# Results for crystals that contain aluminium: electronic permittivity, band gap and birefringence

This table holds electronic permittivity, band gap and birefringence of 12 crystals that contain aluminium, each computed with r2SCAN using the unnamed code.

| crystal | structure | electronic relative permittivity | band gap (eV) | birefringence, extraordinary less ordinary index |
|---|---|---|---|---|
| LuAlO3 | R-3c | 3.93 | 6.04 | -0.0410 |
| AlN | rock salt | 4.75 | 5.52 | 0.0000 |
| MgAl2O4 | R3m | 2.95 | 5.49 | -0.0044 |
| AlN | wurtzite | 4.20 | 4.88 | 0.0467 |
| LiAlO2 | R3m | 2.86 | 2.80 | -0.0472 |
| ZnAlGaO4 | R3m | 3.62 | 2.52 | 0.0252 |
| AlAgS2 | P6_3/mmc | 6.35 | 2.12 | 0.2485 |
| AlP | zinc blende | 7.32 | 1.93 | 0.0000 |
| AlAgO2 | P6_3/mmc | 5.31 | 1.90 | -0.0994 |
| Al3InAs4 | P-43m | 9.00 | 1.87 | 0.0000 |
| AlIn3P4 | P-43m | 8.92 | 1.69 | 0.0000 |
| Al4AsP3 | R3m | 7.53 | 1.68 | 0.0009 |

Crystals with a larger band gap mostly have a lower electronic permittivity. The comparison between LuAlO3 and LiAlO2 breaks the pattern. The band gap is 6.04 eV for LuAlO3 and 2.80 eV for LiAlO2, but the electronic permittivity of LuAlO3, 3.93, is higher than the 2.86 found for LiAlO2.